Calculations with PET-OMat-S in UPET gave Young's modulus, mean nearest-neighbour distance and Debye temperature for 17 crystals of space group Pmmm, as tabulated below.

<table>
<tr><th>crystal</th><th>Young's modulus (GPa)</th><th>mean nearest-neighbour distance (Å)</th><th>elastic Debye temperature (K)</th></tr>
<tr><td>VCr3C4</td><td>448.53</td><td>2.0379</td><td>876.45</td></tr>
<tr><td>Sc3AlN4</td><td>360.30</td><td>2.1742</td><td>888.96</td></tr>
<tr><td>Al4NiIr2Ru</td><td>289.55</td><td>2.5677</td><td>469.13</td></tr>
<tr><td>Hf2TiVO8</td><td>267.52</td><td>1.9948</td><td>565.80</td></tr>
<tr><td>Hf2TiNbO8</td><td>240.48</td><td>2.0429</td><td>519.53</td></tr>
<tr><td>FeNi2Pt</td><td>210.13</td><td>2.5283</td><td>366.57</td></tr>
<tr><td>Ti2TaNbAl12</td><td>206.54</td><td>2.7194</td><td>570.84</td></tr>
<tr><td>AlCoNiPt</td><td>194.61</td><td>2.5922</td><td>368.00</td></tr>
<tr><td>Al3Co4Ge</td><td>178.23</td><td>2.4546</td><td>458.78</td></tr>
<tr><td>Co3Ag</td><td>157.94</td><td>2.4342</td><td>362.88</td></tr>
<tr><td>AlCoCu</td><td>148.51</td><td>2.3942</td><td>430.40</td></tr>
<tr><td>CuPd3</td><td>121.73</td><td>2.6888</td><td>277.26</td></tr>
<tr><td>NiAg2Pd</td><td>103.55</td><td>2.7351</td><td>259.01</td></tr>
<tr><td>Ti2HgSn</td><td>95.91</td><td>2.9829</td><td>248.91</td></tr>
<tr><td>Al4NiCu2Ag</td><td>91.48</td><td>2.5777</td><td>328.84</td></tr>
<tr><td>SrCaAsCl</td><td>59.44</td><td>2.9187</td><td>286.40</td></tr>
<tr><td>CsSnIBrCl</td><td>22.72</td><td>3.1645</td><td>143.17</td></tr>
</table>

In most pairs of crystals, the one with the larger mean nearest-neighbour distance has the lower Debye temperature. An exception: Ti2TaNbAl12 has a mean nearest-neighbour distance of 2.7194 Å against 2.4342 Å for Co3Ag, so the larger value, but a Debye temperature of 570.84 K against 362.88 K, which is higher. For VCr3C4 and Hf2TiNbO8, mean nearest-neighbour distance is nearly equal at 2.0379 Å and 2.0429 Å, while Debye temperature differs clearly, 876.45 K against 519.53 K.

The calculations do not establish that all listed crystals can be made. Some exist only on paper.